# Calculated band gap, ionisation energy and electron affinity of films that contain tin

Each of the 9 films that contain tin in the table was calculated with revTPSS using VASP, and the columns give their band gap, ionisation energy and electron affinity. Before these calculations, the structures were relaxed with a different method, PBE.

```json
[
  {"crystal": "SnS(010)", "crystal structure": "Pnma", "film": "10.1 Å", "band gap (eV)": 1.0, "ionisation energy (eV)": 5.139, "electron affinity (eV)": 4.19},
  {"crystal": "Si3Sn(10-10)", "crystal structure": "P-3m1", "film": "10.5 Å, H-capped", "band gap (eV)": 0.3, "ionisation energy (eV)": 4.314, "electron affinity (eV)": 4.00},
  {"crystal": "SnPbTeS(11-20)", "crystal structure": "R3m", "film": "8.8 Å", "band gap (eV)": 1.0, "ionisation energy (eV)": 4.590, "electron affinity (eV)": 3.57},
  {"crystal": "MgSnP2(110)", "crystal structure": "I-42d", "film": "6.3 Å", "band gap (eV)": 0.7, "ionisation energy (eV)": 5.387, "electron affinity (eV)": 4.69},
  {"crystal": "CdMoSnO6(11-20)", "crystal structure": "P312", "film": "10.7 Å", "band gap (eV)": 2.0, "ionisation energy (eV)": 7.433, "electron affinity (eV)": 5.40},
  {"crystal": "Li2SnN2(10-11)", "crystal structure": "P-3m1", "film": "7.6 Å", "band gap (eV)": 1.2, "ionisation energy (eV)": 3.809, "electron affinity (eV)": 2.61},
  {"crystal": "MgSnN2(11-20)", "crystal structure": "P3m1", "film": "8.6 Å", "band gap (eV)": 0.3, "ionisation energy (eV)": 5.049, "electron affinity (eV)": 4.78},
  {"crystal": "GeSnO4(100)", "crystal structure": "Cmmm", "film": "13.1 Å", "band gap (eV)": 0.8, "ionisation energy (eV)": 8.034, "electron affinity (eV)": 7.24},
  {"crystal": "Si5Sn(11-20)", "crystal structure": "P3m1", "film": "8.0 Å, H-capped", "band gap (eV)": 1.2, "ionisation energy (eV)": 4.777, "electron affinity (eV)": 3.59}
]
```

As a rule, though not always, a crystal with a higher ionisation energy also has a larger electron affinity. SnS(010) and MgSnN2(11-20) show that the rule can fail. The ionisation energy is higher for SnS(010) (5.139 eV) than for MgSnN2(11-20) (5.049 eV), whereas the electron affinity is smaller for SnS(010) (4.19 eV) than for MgSnN2(11-20) (4.78 eV). Of the crystals listed, GeSnO4(100) has the largest electron affinity, 7.24 eV, and Li2SnN2(10-11) the smallest, 2.61 eV.